## Mean nearest-neighbour distance and density of states near the Fermi level of crystals of space group I4/mmm that contain nickel

Here we look at 8 crystals of space group I4/mmm that contain nickel. For each one, the mean nearest-neighbour distance and density of states near the Fermi level were computed with PBE, using SIESTA, and the results are collected in the table.

| crystal | mean nearest-neighbour distance (Å) | DOS within 0.2 eV of the Fermi level (states/eV per atom) |
|---|---|---|
| LaNi2P2 | 2.477 | 0.394 |
| La2NiO4 | 2.215 | 0.424 |
| LaNi2Si2 | 2.521 | 0.767 |
| YNi2Si2 | 2.461 | 0.635 |
| LaNi2Sn2 | 2.727 | 0.818 |
| BaNi2As2 | 2.596 | 0.770 |
| HfNi2 | 2.646 | 0.811 |
| SrNi2Ge2 | 2.578 | 0.664 |

A crystal with a higher density of states near the Fermi level will, more often than not, also have a larger mean nearest-neighbour distance. Not every pair follows this rule. La2NiO4 has a higher density of states near the Fermi level than LaNi2P2 (0.424 states/eV per atom against 0.394 states/eV per atom), yet its mean nearest-neighbour distance is smaller: 2.215 Å against 2.477 Å.